We calculated the gap between filled and empty levels and maximum shift of a host atom of 15 oxygen interstitials in crystals that contain selenium with PBE+D3(BJ). The calculations were run in VASP, and the results are collected in the table below.

| crystal | crystal structure | defect | gap between filled and empty levels (eV) | max. shift of a host atom (Å) |
|---|---|---|---|---|
| HfSe2 | CdI2 type | O interstitial, cell of 28 atoms | 0.545 | 0.97 |
| Sb2TeSe | P3m1 | O interstitial, cell of 37 atoms | 0.114 | 0.51 |
| W3MoSe8 | Pmm2 | O interstitial, cell of 25 atoms | 0.400 | 0.60 |
| Hf2TeSe3 | P2_1/m | O interstitial, cell of 25 atoms | 0.000 | 0.84 |
| Bi2Sb2Te3Se3 | R3m | O interstitial, cell of 31 atoms | 0.293 | 0.52 |
| GaIn3TeSe3 | P3m1 | O interstitial, cell of 33 atoms | 0.482 | 0.61 |
| TiSn3Se3S5 | P3m1 | O interstitial, cell of 37 atoms | 0.494 | 1.22 |
| W2SeS3 | P3m1 | O interstitial, cell of 37 atoms | 0.361 | 1.64 |
| SeS | P2 | O interstitial, cell of 25 atoms | 0.852 | 0.45 |
| Sb2Te2Se | Cm | O interstitial, cell of 31 atoms | 0.161 | 0.54 |
| BiSb3Se6 | R3m | O interstitial, cell of 31 atoms | 0.212 | 0.52 |
| SiSe2 | Ibam | O interstitial, cell of 37 atoms | 1.581 | 0.75 |
| HfSnSe3S | P3m1 | O interstitial, cell of 25 atoms | 0.153 | 1.23 |
| W3MoSe6S2 | P3m1 | O interstitial, cell of 37 atoms | 0.609 | 1.56 |
| InSe | P-6m2 | O interstitial, cell of 33 atoms | 0.413 | 0.47 |

In this table the gap between filled and empty levels and the maximum shift of a host atom show no clear relation to each other. For the 5 crystals that contain tellurium, the mean gap between filled and empty levels comes to 0.210 eV. The remaining crystals give a mean of 0.562 eV.